**Substitution energy, change in volume per atom and distance to the site's neighbours of point defects in crystals that contain aluminium**

Calculations with PBE in VASP 6.6.1 give the substitution energy, change in volume per atom and distance to the site's neighbours of the 10 point defects in crystals that contain aluminium shown in the table.

| crystal | crystal structure | defect | substitution energy (eV) | change in volume (%) | mean distance to neighbours (Å) |
|---|---|---|---|---|---|
| AlBSb2 | R3m | Ge-doped, cell of 28 atoms | -0.985 | 3.701 | 2.782 |
| AlInB2P4 | R3m | Zn-doped, cell of 32 atoms | -0.515 | 2.488 | 2.331 |
| AlAg | P2/m | Au-doped, cell of 32 atoms | -0.273 | 0.073 | 2.910 |
| Al3Ga2InN6 | Cm | Si-doped, cell of 24 atoms | -0.048 | -0.885 | 1.793 |
| Al4In4SbAs7 | Pm | S-doped, cell of 32 atoms | -0.003 | 0.300 | 2.631 |
| HfNb3Al2C2 | P3m1 | Ta-doped, cell of 32 atoms | 0.036 | -0.072 | 2.179 |
| TaNb3Al12 | Pmmm | Ti-doped, cell of 32 atoms | 0.115 | -0.031 | 2.821 |
| AlGa2Sb3 | Cm | Cd-doped, cell of 24 atoms | 0.619 | 1.112 | 2.789 |
| AlCu3 | Cu3Au type | Sn-doped, cell of 32 atoms | 1.234 | 3.093 | 2.732 |
| AlAgO2 | R-3m | In-doped, cell of 28 atoms | 4.344 | 4.504 | 2.156 |

Change in volume per atom and substitution energy are not clearly related in these crystals. Si-doped Al3Ga2InN6 has the smallest change in volume per atom (-0.885 %), and In-doped AlAgO2 the largest (4.504 %).

Defect energies are for neutral defects, with atoms exchanged with the pure elements.